Below are volume per atom and density for 14 crystals of space group I-4m2. These are calculated values, obtained with PBEsol in VASP. The mean atomic mass is not a calculated result. It follows from the formula.

```
crystal    volume per atom (Å³)  density (g/cm³)  mean atomic mass (u)
NbCoPtSi2                  13.8              9.7                  80.6
GeBiSbTe4                  31.4              6.9                 130.5
Cd3Hg2Se5                  28.6              6.6                 113.3
Mo3Ge5Sn2                  23.0              6.4                  88.8
Cd3Hg2S5                   25.1              5.9                  89.9
NbSi2BiO8                  11.5              5.8                  40.5
Cd5Te3Se2                  31.7              5.8                 110.3
AlIn6As7                   27.4              5.4                  88.6
CsRbSnI6                   42.3              4.8                 122.1
LiLaV2O7                   11.7              4.7                  32.7
Mg3Cd2O5                   13.5              4.6                  37.8
Mg4SbI2N                   23.3              4.3                  60.8
MgCdSi                     21.7              4.2                  54.9
Mg4SbNCl2                  19.4              3.3                  38.0
```

The largest volume per atom is found for CsRbSnI6, with 42.3 Å³. The smallest is found for NbSi2BiO8, with 11.5 Å³. A higher mean atomic mass tends to go with a larger volume per atom. This is a tendency, not a strict rule.

The tendency does not hold for NbCoPtSi2 and MgCdSi. Here NbCoPtSi2 has the higher mean atomic mass, 80.6 u against 54.9 u, but a smaller volume per atom, 13.8 Å³ against 21.7 Å³. NbSi2BiO8 is another exception. It has the higher mean atomic mass (40.5 u against 37.8 u for Mg3Cd2O5), but its volume per atom is smaller: 11.5 Å³ against 13.5 Å³. The 3 crystals that contain oxygen have a mean volume per atom of 12.2 Å³. The others have a mean of 26.2 Å³. These calculations do not tell us whether each crystal can be made. Some of them exist only on paper.